This table gathers transverse speed of sound, lattice parameter a and Young's modulus for 8 crystals of space group Pa-3. All of them came from r2SCAN+D3(BJ) calculations run in VASP.

| crystal | transverse speed of sound (km/s) | a (Å) | Young's modulus (GPa) |
|---|---|---|---|
| RuS2 | 4.67 | 5.606 | 328.6 |
| PtS2 | 2.50 | 5.838 | 145.7 |
| AlP | 4.78 | 6.674 | 145.7 |
| AlAs | 3.55 | 6.930 | 125.6 |
| TiS2 | 3.62 | 5.969 | 121.4 |
| AlSb | 2.84 | 7.521 | 92.4 |
| TiTe2 | 2.38 | 6.873 | 87.9 |
| HfTe2 | 1.97 | 7.058 | 83.5 |

Among these crystals, AlP had the highest transverse speed of sound, at 4.78 km/s, and HfTe2 the lowest, at 1.97 km/s. The Young's modulus and the transverse speed of sound tended to go up together in this table. Not every pair followed this tendency. PtS2 had the higher Young's modulus (145.7 GPa against 121.4 GPa for TiS2), yet its transverse speed of sound was lower: 2.50 km/s against 3.62 km/s.